This table covers 6 crystals of space group I-4m2. Listed are mean nearest-neighbour distance, effective hole mass and effective electron mass, calculated at the rSCAN level with GPAW.

| crystal | mean nearest-neighbour distance (Å) | hole mass (mₑ) | electron mass (mₑ) |
|---|---|---|---|
| AlB2As3 | 2.1686 | 0.24 | 0.3 |
| AlGa2As3 | 2.4573 | 0.17 | 0.1 |
| Al2InSbP2 | 2.4747 | 0.24 | 0.4 |
| AlGa2SbAs2 | 2.5043 | 0.13 | 0.1 |
| Al2InSbAs2 | 2.5443 | 0.18 | 0.1 |
| AlIn2As3 | 2.5550 | 0.12 | 0.1 |

Of all entries, AlIn2As3 shows the largest mean nearest-neighbour distance and AlB2As3 the smallest: 2.5550 Å against 2.1686 Å. Mean nearest-neighbour distance generally runs against effective hole mass: crystals whose effective hole mass is larger mostly have a smaller mean nearest-neighbour distance. An exception: Al2InSbP2 has an effective hole mass of 0.24 mₑ against 0.17 mₑ for AlGa2As3, so the larger value, but a mean nearest-neighbour distance of 2.4747 Å against 2.4573 Å, which is larger. Whether each of these crystals can actually be made is not settled by calculations of this kind. Some of them exist only on paper.